# Table of electronic permittivity and maximum zone-centre phonon frequency without LO shift for crystals that contain silver

The table lists electronic permittivity and maximum zone-centre phonon frequency without LO shift for 10 crystals that contain silver, calculated at the r2SCAN level with the unnamed plane-wave code. Mean atomic masses are taken from the formulas, not from the calculations.

```
crystal,mean atomic mass (u),electronic relative permittivity,"max. phonon at Γ, no LO shift (cm⁻¹)"
AlAgTe2 (I-42d),97.5,7.6,313
Sc3AgAs2Se2 (P-4m2),68.8,7.1,290
GaAgSiSe4 (I-4),74.5,6.5,420
BeAg2GeS4 (I-4),53.2,6.5,512
AlAg2BS4 (I-4),47.7,6.1,603
Mg2AlAgSe4 (I-42m),62.4,5.0,357
AgI (zinc blende),117.4,4.6,96
AgCl (rock salt),71.7,4.5,115
In2Ag2IBr2Cl (P4mm),95.9,4.5,165
AgBr (wurtzite),93.9,4.0,139
```

The maximum zone-centre phonon frequencies without LO shift span 96 cm⁻¹ (AgI) to 603 cm⁻¹ (AlAg2BS4). Crystals with a higher maximum zone-centre phonon frequency without LO shift mostly have a lower mean atomic mass, though not without exception. AlAgTe2 and AgCl go against this tendency: AlAgTe2 has the higher maximum zone-centre phonon frequency without LO shift (313 cm⁻¹ against 115 cm⁻¹), yet its mean atomic mass is higher (97.5 u against 71.7 u). The mean maximum zone-centre phonon frequency without LO shift is 424 cm⁻¹ for the 3 crystals that contain aluminium and 248 cm⁻¹ for all others.

Not every crystal listed here has necessarily been made. Some are known only from calculations, which cannot show whether synthesis is possible.